Maximum gap near the Fermi level and substitution energy of rubidium-doped crystals

Below, maximum gap near the Fermi level and substitution energy for 12 rubidium-doped crystals. All of it was calculated in the unnamed plane-wave code at the r2SCAN level.

```
crystal    crystal structure                      defect  max. gap near the Fermi level (eV)  substitution energy (eV)
KNbO3                   P4mm  Rb-doped, cell of 40 atoms                                 2.0                      0.42
Ba2MgAs2              Cmc2_1  Rb-doped, cell of 30 atoms                                 1.3                      2.48
KNaMg2F6              P4/mmm  Rb-doped, cell of 40 atoms                                 7.6                      0.20
K2Na3Br5              I4/mmm  Rb-doped, cell of 50 atoms                                 4.8                      0.16
BaO                NiAs type  Rb-doped, cell of 36 atoms                                 3.0                      3.88
Sr3V2O8                 R-3m  Rb-doped, cell of 52 atoms                                 4.0                      5.77
BaY2O4                spinel  Rb-doped, cell of 56 atoms                                 3.9                      4.95
BaWO4                 I4_1/a  Rb-doped, cell of 24 atoms                                 5.1                      5.95
KCaCO3F                P-6m2  Rb-doped, cell of 28 atoms                                 5.0                      0.14
Cs2LiYCl6              Fm-3m  Rb-doped, cell of 40 atoms                                 5.5                      0.22
Li2O                    Pnma  Rb-doped, cell of 48 atoms                                 5.5                      4.02
BaTiO3                   R3m  Rb-doped, cell of 45 atoms                                 2.8                      5.18
```

- Rb-doped KNaMg2F6 has the largest maximum gap near the Fermi level in the table, 7.6 eV, while Rb-doped Ba2MgAs2 has the smallest, 1.3 eV.
- Sorting by substitution energy does not put the maximum gap near the Fermi level in any recognisable order.
- Split the table: the 5 crystals that contain barium average 3.2 eV in maximum gap near the Fermi level, the remaining ones 4.9 eV.